# Computed volumes per atom of crystals that contain copper

Below you will find volumes per atom of 11 crystals that contain copper. The numbers come from SevenNet-l3i5 calculations run in SevenNet. The average atomic mass needs no calculation of this kind, since the formula fixes it.

| crystal | structure | volume per atom (Å³) | mean atomic mass (u) |
|---|---|---|---|
| Mg4CuO5 | I4/mmm | 9.61 | 24.08 |
| LiCuO | Cmme | 12.70 | 28.83 |
| CuCSN | P6_3mc | 17.50 | 30.41 |
| MgCu3S4 | P4mm | 18.06 | 42.90 |
| ScCuS2 | P3m1 | 18.31 | 43.16 |
| Al2CoCu | Pmn2_1 | 12.66 | 44.11 |
| CoNi2Cu2 | R3m | 11.29 | 60.68 |
| Cu2HgGeS4 | I-42m | 20.48 | 66.07 |
| NiCu2Se3 | P-6m2 | 19.63 | 70.45 |
| CdCu2SiTe4 | I-42m | 28.65 | 97.25 |
| Hf2Cu | cubic Laves | 21.63 | 140.18 |

- In most cases a higher mean atomic mass goes along with a larger volume per atom.
- The trend breaks for CoNi2Cu2 and CuCSN. With 60.68 u against 30.41 u, the mean atomic mass of CoNi2Cu2 is higher, while its volume per atom of 11.29 Å³ is smaller than the 17.50 Å³ of CuCSN.
- For volume per atom, the range runs from 9.61 Å³ for Mg4CuO5 up to 28.65 Å³ for CdCu2SiTe4.